VASP calculations with PBEsol give the Drude plasma energy and volume per atom listed here for 8 crystals that contain titanium.

| crystal | structure | Drude plasma energy (eV) | volume per atom (Å³) |
|---|---|---|---|
| TiSiN | Pmn2_1 | 2.670 | 11.97 |
| TiH2 | fluorite | 2.943 | 6.98 |
| TiMoSi | Fmmm | 3.502 | 14.55 |
| TiNb2CN2 | P-6m2 | 4.227 | 10.50 |
| TiTa3N2 | P3m1 | 5.205 | 12.92 |
| TiTaAlRu | Pmmm | 5.387 | 15.14 |
| Ti3CN2 | I4/mmm | 6.253 | 9.49 |
| TiN | rock salt | 7.888 | 9.30 |

Sorting by the volume per atom leaves the Drude plasma energy without a clear pattern. The largest volume per atom belongs to TiTaAlRu (15.14 Å³), the smallest to TiH2 (6.98 Å³).